## Results for crystals that contain bismuth: formation energy, volume per atom, minimum optical phonon frequency and density

Below are 9 crystals that contain bismuth with their formation energy, volume per atom, minimum optical phonon frequency and density. All values come from LDA calculations run in CP2K.

```json
[
  {"crystal": "CuBiO2", "structure": "Pma2", "formation energy (eV/atom)": -0.716, "volume per atom (Å³)": 16.03, "min. optical phonon at Γ (cm⁻¹)": -155.2, "density (g/cm³)": 7.888},
  {"crystal": "SnBiSbS4", "structure": "I-4m2", "formation energy (eV/atom)": -0.289, "volume per atom (Å³)": 24.46, "min. optical phonon at Γ (cm⁻¹)": -163.1, "density (g/cm³)": 5.602},
  {"crystal": "AlGaBiAs", "structure": "I2_12_12_1", "formation energy (eV/atom)": -0.175, "volume per atom (Å³)": 26.12, "min. optical phonon at Γ (cm⁻¹)": 50.8, "density (g/cm³)": 6.050},
  {"crystal": "GeBiSbSe4", "structure": "I-4m2", "formation energy (eV/atom)": -0.132, "volume per atom (Å³)": 25.65, "min. optical phonon at Γ (cm⁻¹)": -125.7, "density (g/cm³)": 6.652},
  {"crystal": "Ga3BiSbP", "structure": "P3m1", "formation energy (eV/atom)": -0.100, "volume per atom (Å³)": 25.87, "min. optical phonon at Γ (cm⁻¹)": 34.3, "density (g/cm³)": 6.107},
  {"crystal": "Bi2SbTe2S", "structure": "P-3m1", "formation energy (eV/atom)": -0.079, "volume per atom (Å³)": 28.52, "min. optical phonon at Γ (cm⁻¹)": 54.4, "density (g/cm³)": 8.026},
  {"crystal": "In2BiSb", "structure": "P4mm", "formation energy (eV/atom)": 0.002, "volume per atom (Å³)": 28.11, "min. optical phonon at Γ (cm⁻¹)": 43.6, "density (g/cm³)": 8.277},
  {"crystal": "GaIn2Bi3", "structure": "I-4m2", "formation energy (eV/atom)": 0.018, "volume per atom (Å³)": 34.54, "min. optical phonon at Γ (cm⁻¹)": 25.7, "density (g/cm³)": 7.421},
  {"crystal": "CuBiNCl", "structure": "R3m", "formation energy (eV/atom)": 0.097, "volume per atom (Å³)": 16.90, "min. optical phonon at Γ (cm⁻¹)": -84.6, "density (g/cm³)": 7.911}
]
```

The highest minimum optical phonon frequency in the table belongs to Bi2SbTe2S (54.4 cm⁻¹), the lowest to SnBiSbS4 (-163.1 cm⁻¹). Sorting by minimum optical phonon frequency roughly sorts by volume per atom too: a higher minimum optical phonon frequency mostly goes with a larger volume per atom. AlGaBiAs goes against this tendency. Its minimum optical phonon frequency is higher than that of GaIn2Bi3 (50.8 cm⁻¹ against 25.7 cm⁻¹), yet its volume per atom is smaller (26.12 Å³ against 34.54 Å³).

LDA typically underestimates volumes by a small amount, so the densities it gives are slightly overestimated. In this table, a negative phonon frequency marks an imaginary mode, so the structure as given is not stable.